The table below lists the density of states near the Fermi level and density of 10 crystals that contain bismuth, as calculated with rev-vdW-DF2 in Quantum ESPRESSO 7.5. It should be kept in mind that the mean atomic mass follows from the formula alone and is not a computed result.

```
crystal,DOS within 0.2 eV of the Fermi level (states/eV per atom),density (g/cm³),mean atomic mass (u)
WBiBr (P-6m2),0.852,11.177,158
Pt2Bi2Te5 (P-3m1),0.521,9.691,161
InCuBi (I4mm),0.420,9.421,129
BiTe (rock salt),0.800,8.287,168
ZnPbBiCl (P-6m2),0.272,7.735,129
ZnPbBiI (P-6m2),0.270,7.244,152
SnBiSbSe4 (R3m),0.322,6.769,109
CaZnGeBi2 (P-6m2),0.419,6.495,119
ScGe2BiSe5 (P3m1),0.220,5.826,88
GeBiSbS4 (R3m),0.417,5.318,76
```

On the whole, crystals with a higher mean atomic mass also have a higher density. One exception is BiTe. Its mean atomic mass of 168 u exceeds the 158 u of WBiBr, while its density, at 8.287 g/cm³, is lower than that of WBiBr, at 11.177 g/cm³. The atoms of BiTe occupy 33.7 Å³ each, compared with 23.4 Å³ for those of WBiBr. This difference in volume is what makes BiTe less dense than WBiBr, even though its atoms are heavier on average. Averaged over the 3 crystals that contain germanium, the density is 5.880 g/cm³. For the remaining crystals the mean is 8.618 g/cm³.